The table lists the formation energies of 9 crystals that contain lanthanum, calculated at the PBE level with SIESTA 5.4.2. The mean atomic mass is not a computed quantity but follows directly from the chemical formula.

| crystal | formation energy (eV/atom) | mean atomic mass (u) |
|---|---|---|
| LaOs4Bi12 (Im-3) | 0.2464 | 200 |
| La6ZnInC2 (P4/mmm) | -0.2034 | 104 |
| BaLaAu10 (Pmmm) | -0.3085 | 187 |
| LaNbSi2 (Pmn2_1) | -0.5618 | 72 |
| La4BiSb (I4mm) | -0.8113 | 148 |
| LaSc4Al2N7 (I4mm) | -1.6123 | 34 |
| La3ZnO4 (P-43m) | -2.4869 | 68 |
| La2MnFeO6 (P4/mmm) | -2.5579 | 48 |
| LaPO4 (Cmcm) | -2.6415 | 39 |

With some exceptions, the crystals with a higher mean atomic mass also show a higher formation energy. This tendency is not without exceptions. Although La2MnFeO6 has the higher mean atomic mass (48 u against 34 u for LaSc4Al2N7), its formation energy of -2.5579 eV/atom is lower than that of LaSc4Al2N7, -1.6123 eV/atom. Separating the 3 crystals that contain oxygen from the rest gives mean formation energy values of -2.5621 eV/atom and -0.5418 eV/atom, respectively.